# Single layers: electron affinity, minimum direct gap and ionisation energy

For this comparison I took 10 single layers and calculated their electron affinity, minimum direct gap and ionisation energy with LDA, using SIESTA. The geometries were relaxed beforehand, using rev-vdW-DF2.

```
crystal	electron affinity (eV)	minimum direct gap (eV)	ionisation energy (eV)
GeSnPI	4.44	1.060	5.48
WTe2	3.87	1.114	4.98
MoTe2	4.06	1.117	5.17
MoSe2	4.22	1.525	5.75
GeS	3.61	1.745	5.16
MoS2	4.36	1.759	6.11
InB2N3	2.29	3.356	5.65
WO2F2	6.60	3.522	8.82
BaSnF4	1.34	4.526	5.68
CaCl2	2.64	5.878	8.22
```

If I sort the table by ionisation energy, WO2F2 comes out on top at 8.82 eV and WTe2 at the bottom at 4.98 eV. The ionisation energy and the minimum direct gap largely move in step: the higher the one, the larger the other, as a rule. GeSnPI and GeS break the pattern. With 5.48 eV, GeSnPI has the higher ionisation energy (against 5.16 eV for GeS), while its minimum direct gap of 1.060 eV is smaller than the 1.745 eV of GeS.